## Calculated Debye temperature and formation energy, crystals that contain tellurium

Below: Debye temperature and formation energy for 14 crystals that contain tellurium, as calculated with PBEsol in VASP.

```
crystal	elastic Debye temperature (K)	formation energy (eV/atom)
BaSrZnTeO6 (F-43m)	450	-2.0864
In3AgP2Te2 (P-4m2)	206	-0.1872
Ca4TeSe3 (Pm-3m)	307	-1.9100
Sn3TeSe2 (P-3m1)	239	-0.3921
Hg3Te2Se (I-4m2)	138	-0.1541
LaTe (CsCl type)	231	-1.5136
Mg3Zn3Te2Se4 (Cm)	225	-0.8021
MgHgTe2 (P4/mmm)	196	-0.4246
ZnCd2TeS2 (P3m1)	208	-0.4822
SrCa2Te3 (P-3m1)	234	-1.6752
Zn6TeS5 (P3m1)	319	-0.7013
Sr3PbTe4 (Pm-3m)	193	-1.3805
Mg2TeS (P3m1)	232	-1.0632
Hg4Te3Se (P-43m)	137	-0.1509
```

Hg4Te3Se came out with the highest formation energy (−0.1509 eV/atom), while BaSrZnTeO6 had the lowest formation energy (−2.0864 eV/atom). In most cases, a crystal with a higher Debye temperature showed a lower formation energy. Sn3TeSe2 and Sr3PbTe4 were one exception. Although Sn3TeSe2 had the higher Debye temperature (239 K, against 193 K for Sr3PbTe4), its formation energy of −0.3921 eV/atom was higher than the −1.3805 eV/atom of Sr3PbTe4. These calculations did not show whether all of these crystals can be made. Some of them exist only on paper.